Computed values: band gaps of crystals that contain carbon

The table covers 7 crystals that contain carbon. Its columns give the band gaps, computed with evGW0@PBEsol in VASP. The calculations used structures already relaxed with a different method, HSE06+D3. Bear in mind that the mean atomic mass is not a computed value. The formula fixes it.

\begin{tabular}{lrr}
\hline
crystal & mean atomic mass (u) & band gap (eV) \\
\hline
H5C9SClO (P-1) & 11.6 & 3.1 \\
H2C4SN (P2\_1/c) & 12.0 & 5.2 \\
CO2 (rutile) & 14.7 & 11.0 \\
H2SeC4N (P2\_1/c) & 17.9 & 5.0 \\
Se2C (rutile) & 56.7 & 5.0 \\
Se2C (Pa-3) & 56.7 & 5.3 \\
Se2C (Cmce) & 56.7 & 4.7 \\
\hline
\end{tabular}

Sorting by band gap does not sort by mean atomic mass. In this set they seem unrelated.